### Computed density of states near the Fermi level and mean nearest-neighbour distance for films with (010) faces

Values for density of states near the Fermi level and mean nearest-neighbour distance of 8 films with (010) faces come from PBE calculations run in the unnamed code.

| crystal | crystal structure | film | DOS within 0.2 eV of the Fermi level (states/eV per atom) | mean nearest-neighbour distance (Å) |
|---|---|---|---|---|
| Mg3ZnIn2(010) | P-62m | 5.0 Å | 0.4 | 2.99 |
| CuSn4(010) | Ccce | 18.1 Å | 0.5 | 2.78 |
| TiAl6Mo(010) | C2/m | 9.5 Å | 0.6 | 2.67 |
| NbSn2(010) | Fddd | 7.4 Å | 0.7 | 2.84 |
| Ba3Al2Si2(010) | – | 10 Å, Ba at the surface | 0.7 | 2.88 |
| TiAl4W(010) | Amm2 | 5.8 Å | 0.8 | 2.70 |
| Ti2AlSi(010) | – | 7 Å, Al at the surface | 0.9 | 2.53 |
| HfTiSi4(010) | Amm2 | 3.6 Å | 0.9 | 2.44 |

The 3 crystals that contain silicon have a mean density of states near the Fermi level of 0.8 states/eV per atom, the others 0.6 states/eV per atom. Crystals with a larger mean nearest-neighbour distance mostly have a lower density of states near the Fermi level. One exception is Ba3Al2Si2(010). Its mean nearest-neighbour distance is larger than that of CuSn4(010) (2.88 Å vs 2.78 Å), but its density of states near the Fermi level is higher (0.7 states/eV per atom vs 0.5 states/eV per atom).